Computed gap between filled and empty levels and maximum atomic spin moment of point defects in crystals that contain antimony

For 7 point defects in crystals that contain antimony we computed the gap between filled and empty levels and maximum atomic spin moment at the PBEsol level in VASP 6.6.1. The results are given in the following table. For the structures, we relied on a prior relaxation with PBE.

```
crystal,crystal structure,defect,gap between filled and empty levels (eV),max. spin moment of an atom (μB)
Al4SbP3,R3m,"Al vacancy (site 4 of 4), cell of 31 atoms",0.000,0.217
NaLiNbSbO6,R3,"Mo-doped, cell of 40 atoms",0.000,0.606
Sb2Se3,–,"6.25% Ge, sheet",0.086,0.158
SrSb2O6,P-31m,"Sb vacancy, cell of 26 atoms",0.259,0.576
Ba2BiSbCl2O4,Amm2,"Cl vacancy (21-fold site), cell of 29 atoms",0.282,0.039
Cs2BiSbO4,C2,6.25% N,0.376,0.275
NaSb3F10,P6_3,"Pb-doped, cell of 28 atoms",0.441,0.279
```

The largest maximum atomic spin moment in the table belongs to Mo-doped NaLiNbSbO6 (0.606 μB), and the smallest to the Cl vacancy in Ba2BiSbCl2O4 (0.039 μB). The maximum atomic spin moment and the gap between filled and empty levels appear unrelated in this table, at least in any clear way.